**Young's modulus, bulk modulus and volume per atom for a set of crystals that contain bismuth**

The table below lists the Young's modulus, bulk modulus and volume per atom of 14 crystals that contain bismuth, calculated with MACE-MPA-0 in MACE 0.3.16.

| crystal | structure | Young's modulus (GPa) | bulk modulus (GPa) | volume per atom (Å³) |
|---|---|---|---|---|
| Bi2Sb2Te5Se | Cm | 31 | 20.32 | 34.5 |
| RbBiTe2 | P6_3/mmc | 29 | 20.54 | 40.0 |
| Sr4BiSb | Cmmm | 44 | 27.20 | 38.6 |
| AgSnBi | R-3m | 21 | 28.30 | 30.2 |
| CsBi2 | cubic Laves | 31 | 31.70 | 39.2 |
| Cu2SnBi | P-6m2 | 57 | 64.66 | 20.6 |
| PbBiSbO6 | P312 | 96 | 79.88 | 16.1 |
| CdBi2O6 | Pmn2_1 | 117 | 87.38 | 14.9 |
| GaAu2BiO4 | P-3m1 | 53 | 96.74 | 15.5 |
| Ba2PbBiO6 | C2/m | 86 | 98.30 | 16.8 |
| AlRuBi2O6 | R-3 | 124 | 113.47 | 12.1 |
| Ba2BiAsO6 | Fm-3m | 152 | 127.47 | 15.1 |
| GaInBi2O6 | P-6m2 | 121 | 134.38 | 14.7 |
| NaRu2BiO6 | P4/mmm | 124 | 162.00 | 12.4 |

Of the crystals in the table, RbBiTe2 has the largest volume per atom (40.0 Å³) and AlRuBi2O6 the smallest (12.1 Å³). Crystals with a larger volume per atom tend to have a lower bulk modulus, although the relation is not strict. Compared with Bi2Sb2Te5Se, CsBi2 has the larger volume per atom (39.2 Å³ against 34.5 Å³) and nevertheless the higher bulk modulus (31.70 GPa against 20.32 GPa), contrary to the tendency.